The values in this table are minimum optical phonon frequency, Debye temperature, volume per atom and formation energy for 9 crystals of space group Amm2, calculated in MACE at the MACE-MPA-0+D3(BJ) level.

| crystal | min. optical phonon at Γ (cm⁻¹) | elastic Debye temperature (K) | volume per atom (Å³) | formation energy (eV/atom) |
|---|---|---|---|---|
| Al4AsP3 | 87 | 469.50 | 20.712 | -0.54 |
| CsScHf2O6 | 87 | 396.77 | 14.317 | -3.27 |
| KHf2BiO6 | 42 | 410.06 | 14.244 | -2.93 |
| RbScHf2O6 | 85 | 439.43 | 13.981 | -3.32 |
| KScHf2O6 | 83 | 450.61 | 13.810 | -3.34 |
| Sc4ZrHfO10 | 103 | 525.52 | 13.630 | -3.73 |
| ZnSiO3 | 72 | 498.90 | 13.224 | -2.34 |
| Sr2HfTiO6 | 74 | 520.72 | 13.160 | -3.49 |
| MgSiP2O8 | 119 | 711.55 | 10.225 | -2.50 |

At the top end of the Debye temperature column sits MgSiP2O8 with 711.55 K. At the bottom end sits CsScHf2O6 with 396.77 K. On the whole, the volume per atom goes down as the Debye temperature goes up: where the Debye temperature is higher, the volume per atom is usually smaller. Al4AsP3 and KHf2BiO6 are a case where the trend breaks. Although Al4AsP3 has the higher Debye temperature, at 469.50 K versus 410.06 K, its volume per atom is larger, at 20.712 Å³ versus 14.244 Å³.